The values below are calculated, not measured. They give the density and lattice parameter a of 8 crystals with the half-Heusler structure, from r2SCAN runs in VASP 6.6.1. The mean atomic mass comes from the formula alone, not from the calculations.

```
crystal	density (g/cm³)	mean atomic mass (u)	a (Å)
ErNiBi	10.9	145.0	6.4186
InAuBi	10.8	173.6	6.8386
YAuSn	8.9	134.9	6.6990
TiRuTe	8.1	92.2	6.1057
ZnNiSb	8.0	81.9	5.8838
ZnCuN	7.3	47.6	5.0773
ScAgSn	6.6	90.5	6.4858
LiGaSi	3.5	34.9	5.8546
```

Of all crystals here, InAuBi has the largest lattice parameter a. Its value is 6.8386 Å. The smallest lattice parameter a belongs to ZnCuN, with 5.0773 Å. As a rule, the lattice parameter a is larger where the mean atomic mass is higher. The rule does not always hold. Among the departures from this tendency is ErNiBi. Its mean atomic mass of 145.0 u exceeds the 134.9 u of YAuSn, whereas its lattice parameter a (6.4186 Å) is smaller than the 6.6990 Å found for YAuSn.